**Crystals that contain aluminium compared by elastic constant C12, c-axis Drude plasma energy and c-axis product of resistivity and mean free path**

The following table collects calculated elastic constant C12, c-axis Drude plasma energy and c-axis product of resistivity and mean free path for 9 crystals that contain aluminium. We obtain them with PBE in VASP 6.6.1.

| crystal | structure | C12 (GPa) | c-axis Drude plasma energy (eV) | c-axis product of resistivity and mean free path (×10⁻¹⁶ Ω m²) |
|---|---|---|---|---|
| TiAl3 | I4/mmm | 84.4 | 3.973 | 14.94 |
| AlNiAgPt | P4mm | 132.9 | 5.410 | 12.41 |
| Al2CoRu | P4/mmm | 124.2 | 4.775 | 10.76 |
| Al2PtRh | P4/mmm | 214.4 | 4.302 | 24.05 |
| AlRh | CsCl type | 149.7 | 4.844 | 17.15 |
| Al2RhIr | P4/mmm | 161.5 | 4.531 | 20.71 |
| AlNi | R-3m | 98.7 | 5.603 | 8.86 |
| Al3Mo2 | I4/mmm | 141.5 | 3.734 | 15.42 |
| NbAlC2 | R-3m | 126.7 | 4.508 | 17.60 |

As a rule, the c-axis product of resistivity and mean free path is larger where the elastic constant C12 is higher. Al2CoRu runs against this tendency: its elastic constant C12 is higher than that of TiAl3 (124.2 GPa against 84.4 GPa), yet its c-axis product of resistivity and mean free path is smaller (10.76 ×10⁻¹⁶ Ω m² against 14.94 ×10⁻¹⁶ Ω m²). Al3Mo2 and NbAlC2 also break the tendency: Al3Mo2 has the higher elastic constant C12, 141.5 GPa against 126.7 GPa, but its c-axis product of resistivity and mean free path of 15.42 ×10⁻¹⁶ Ω m² is smaller than the 17.60 ×10⁻¹⁶ Ω m² of NbAlC2. The 3 crystals that contain rhodium have a mean elastic constant C12 of 175.2 GPa, the others a mean of 118.1 GPa. Of all entries, Al2PtRh has the highest elastic constant C12, at 214.4 GPa, and TiAl3 the lowest elastic constant C12, at 84.4 GPa.